Calculated band gap and mean nearest-neighbour distance of 8 crystals that contain chlorine (PBEsol, VASP).

| crystal | structure | band gap (eV) | mean nearest-neighbour distance (Å) |
|---|---|---|---|
| ZrTaCl6 | Fm-3m | 0.000 | 2.40 |
| Cs2ReCl6 | Fm-3m | 0.923 | 2.64 |
| K2PbClF6 | Fm-3m | 0.000 | 2.39 |
| LiAgAsCl | Pmmn | 0.000 | 2.48 |
| CsLaAsCl | R3m | 1.510 | 3.12 |
| K4H3Cl | Pm-3m | 3.213 | 2.95 |
| Na2Ge2Br3Cl3 | P-4m2 | 0.203 | 2.82 |
| Ca2Si2AsP2Cl3 | Cm | 0.000 | 2.40 |

On the whole, the mean nearest-neighbour distance is larger where the band gap is larger. The trend does not hold for Cs2ReCl6 and Na2Ge2Br3Cl3. Cs2ReCl6 has the larger band gap, 0.923 eV against 0.203 eV, but its mean nearest-neighbour distance is smaller, 2.64 Å against 2.82 Å.